Worked example: band gaps of crystals that contain beryllium

The band gaps of 11 crystals that contain beryllium were calculated with PBE in Quantum ESPRESSO, and the results are collected in the following table. Before these calculations, the structures were relaxed with PBEsol, a different method. Unlike the other columns, the mean atomic mass needs no calculation of this kind, since it follows from the formula. We expect the band gaps from PBE to be somewhat smaller than measured ones, as is usually the case.

```
crystal       structure  band gap (eV)  mean atomic mass (u)
Ta2Be            I4/mcm          0.000                   124
BeCdTeSe           P3m1          0.510                    82
BeTe        zinc blende          1.910                    68
BeCd3O4            P3m1          0.251                    51
Zn3Be2SeS4          R3m          2.833                    42
Zn3BeO4            P3m1          1.420                    34
Be4TeO7           F-43m          1.484                    23
ZnBe3O4           I-42m          4.491                    20
BeSO4               I-4          7.148                    18
CrBe12           I4/mmm          0.000                    12
VBe12            I4/mmm          0.000                    12
```

Sorting the crystals by band gap leaves the mean atomic mass scattered, so within this table the two are not clearly related. Taking the 5 crystals that contain oxygen as one group, we find a mean band gap of 2.959 eV, and for all other crystals 0.876 eV.